For 12 crystals of four elements I ran PBE calculations in VASP. The table gives the resulting density of states near the Fermi level and mean nearest-neighbour distance. These results say nothing about whether each crystal can actually be made, and some have never left paper.

| crystal | structure | DOS within 0.2 eV of the Fermi level (states/eV per atom) | mean nearest-neighbour distance (Å) |
|---|---|---|---|
| CoPt3Si3Ge | Pm | 0.30 | 2.403 |
| ScMnBi2O6 | R3 | 0.40 | 2.096 |
| HfCu2GeO4 | P-3m1 | 0.30 | 1.922 |
| NaLiMn2S4 | Pm | 0.55 | 2.304 |
| Ba2GaAuO4 | P4/mmm | 0.15 | 2.317 |
| Ni2Pd2PtSi3 | Pm | 0.46 | 2.348 |
| ZnSnPF | P4/mmm | 0.38 | 2.384 |
| TiTaNb2Si4 | Pmm2 | 0.46 | 2.602 |
| CaLiAlAs2 | Pmmm | 0.46 | 2.678 |
| TaNbCN | R3m | 0.29 | 2.196 |
| VGeSnC | P-4m2 | 0.59 | 2.242 |
| NiMoSiGe | P2_1/m | 0.45 | 2.357 |

The density of states near the Fermi level ranges from 0.15 states/eV per atom for Ba2GaAuO4 to 0.59 states/eV per atom for VGeSnC. There is no obvious link between the mean nearest-neighbour distance and the density of states near the Fermi level in these data.

NaLiMn2S4 and Ba2GaAuO4 have nearly the same mean nearest-neighbour distance, 2.304 Å and 2.317 Å, but clearly different densities of states near the Fermi level: 0.55 states/eV per atom and 0.15 states/eV per atom. Averaged over the 3 crystals that contain oxygen, the density of states near the Fermi level is 0.28 states/eV per atom. For the others it is 0.44 states/eV per atom.